## Calculated Fermi velocity, basal-plane phonon-limited resistivity at 300 K and electron–phonon coupling constant of crystals that contain silver

For 10 crystals that contain silver, we calculated the Fermi velocity, basal-plane phonon-limited resistivity at 300 K and electron–phonon coupling constant with PBEsol as implemented in the unnamed plane-wave code.

| crystal | structure | mean Fermi velocity (×10⁵ m/s) | basal-plane phonon-limited resistivity at 300 K (μΩ cm) | electron–phonon coupling λ |
|---|---|---|---|---|
| TiCoAg2 | P4mm | 3.4 | 37.5 | 0.660 |
| CuAg3 | I4/mmm | 12.5 | 2.1 | 0.143 |
| LiAg | WC type | 9.8 | 5.5 | 0.297 |
| AgPt3 | I4/mmm | 2.9 | 15.6 | 0.439 |
| CuAg2 | I4/mmm | 10.6 | 2.3 | 0.150 |
| Cu3Ag | I4/mmm | 10.9 | 2.1 | 0.139 |
| TiCuAgRu | I-4m2 | 3.0 | 35.4 | 0.179 |
| TiAg | P-3m1 | 2.4 | 81.9 | 0.777 |
| InAg3 | I4/mmm | 12.7 | 4.8 | 0.297 |
| AgPt | WC type | 8.6 | 4.2 | 0.208 |

On the whole, the basal-plane phonon-limited resistivity at 300 K and the Fermi velocity move in opposite directions, with a higher basal-plane phonon-limited resistivity at 300 K mostly matching a lower Fermi velocity. The tendency does not hold for TiCoAg2 and AgPt3. Although TiCoAg2 has a higher basal-plane phonon-limited resistivity at 300 K, 37.5 μΩ cm compared with 15.6 μΩ cm, its Fermi velocity of 3.4 ×10⁵ m/s is higher than the 2.9 ×10⁵ m/s of AgPt3. Of all crystals listed, InAg3 has the highest Fermi velocity (12.7 ×10⁵ m/s), while TiAg has the lowest Fermi velocity (2.4 ×10⁵ m/s). Separating the 3 crystals that contain titanium from the rest gives mean Fermi velocity values of 2.9 ×10⁵ m/s and 9.7 ×10⁵ m/s, respectively.